Computed values for crystals that contain potassium: volume per atom, effective electron mass and band gap

The volume per atom, effective electron mass and band gap of 13 crystals that contain potassium are shown below. They were computed with the unnamed code at the r2SCAN level. The column for mean atomic mass is taken from the formula of each crystal. It is not a calculated result.

| crystal | volume per atom (Å³) | electron mass (mₑ) | band gap (eV) | mean atomic mass (u) |
|---|---|---|---|---|
| Rb2KBi (F-43m) | 43.299 | 0.10 | 0.69 | 104.8 |
| CsK3I2Cl2 (I4/mmm) | 42.046 | 0.39 | 4.89 | 71.9 |
| K2PtCl4 (P4/mmm) | 29.165 | 0.92 | 2.17 | 59.3 |
| Cs3KF4 (Pm-3m) | 25.567 | 0.46 | 5.88 | 64.2 |
| CsKF2 (P4/mmm) | 23.706 | 0.49 | 5.74 | 52.5 |
| RbKSn2O3 (R-3m) | 22.404 | 0.31 | 1.41 | 58.6 |
| RbK5F6 (C2/m) | 19.400 | 0.53 | 6.80 | 32.9 |
| KF (rock salt) | 18.802 | 0.55 | 6.91 | 29.0 |
| KSbO3 (R-3) | 15.393 | 0.45 | 3.60 | 41.8 |
| KLuZr2O6 (Pmm2) | 14.646 | 0.51 | 4.24 | 49.3 |
| KScZr2O6 (Amm2) | 14.102 | 1.64 | 3.94 | 36.2 |
| KAsF6 (R-3) | 13.811 | 0.89 | 6.54 | 28.5 |
| KNaTaAsO6 (F-43m) | 11.064 | 0.36 | 3.00 | 41.4 |

- The volume per atom ranges from 11.064 Å³ for KNaTaAsO6 to 43.299 Å³ for Rb2KBi.
- Most crystals with a larger volume per atom also show a higher mean atomic mass.
- RbK5F6 goes against this tendency when set beside KLuZr2O6. Its volume per atom is larger (19.400 Å³ against 14.646 Å³). Its mean atomic mass is lower (32.9 u against 49.3 u).
- An additional exception involves KF and KNaTaAsO6. KF has a larger volume per atom, with 18.802 Å³ against 11.064 Å³ for KNaTaAsO6. Its mean atomic mass of 29.0 u is nevertheless lower than the 41.4 u of KNaTaAsO6.
- The 5 crystals that contain oxygen have a mean volume per atom of 15.522 Å³. The others have a mean of 26.974 Å³.

Whether all of these crystals can be made is not shown by such calculations. Some of them exist only on paper.